Calculated Drude plasma energy, Fermi velocity, maximum zone-centre phonon frequency without LO shift and minimum optical phonon frequency across crystals that contain niobium

For 12 crystals that contain niobium, the table gives the Drude plasma energy, Fermi velocity, maximum zone-centre phonon frequency without LO shift and minimum optical phonon frequency that Quantum ESPRESSO yields at the PBEsol level.

```
crystal	Drude plasma energy (eV)	mean Fermi velocity (×10⁵ m/s)	max. phonon at Γ, no LO shift (cm⁻¹)	min. optical phonon at Γ (cm⁻¹)
TaNbN (P3m1)	6.0	6.5	557.1	136.1
NbNi2Rh (P4/mmm)	2.9	2.4	250.8	151.1
NbCo2Cu (P4/mmm)	2.6	1.7	248.7	146.8
NbMoN (P3m1)	6.5	5.5	496.5	131.1
NbGaCo2 (P4/mmm)	5.3	4.0	260.1	149.4
TaNbMo2 (Heusler)	8.2	8.0	249.8	189.1
ZrNbSi (P3m1)	4.4	4.4	405.2	168.6
NbW2 (I4/mmm)	7.2	8.4	252.4	159.3
TiNbMo (I4mm)	5.5	3.3	237.7	147.5
NbAlCo2 (P4/mmm)	5.3	3.9	352.9	168.7
NbMo (Cmme)	7.6	6.6	252.2	108.1
TaNbSi (P3m1)	5.0	5.4	423.8	137.6
```

- The Drude plasma energy reaches its maximum for TaNbMo2 (8.2 eV) and its minimum for NbCo2Cu (2.6 eV).
- A higher Drude plasma energy tends to go with a higher Fermi velocity in this set.
- One exception involves TiNbMo and ZrNbSi. The Drude plasma energy of TiNbMo is higher (5.5 eV against 4.4 eV), but its Fermi velocity is lower (3.3 ×10⁵ m/s against 4.4 ×10⁵ m/s).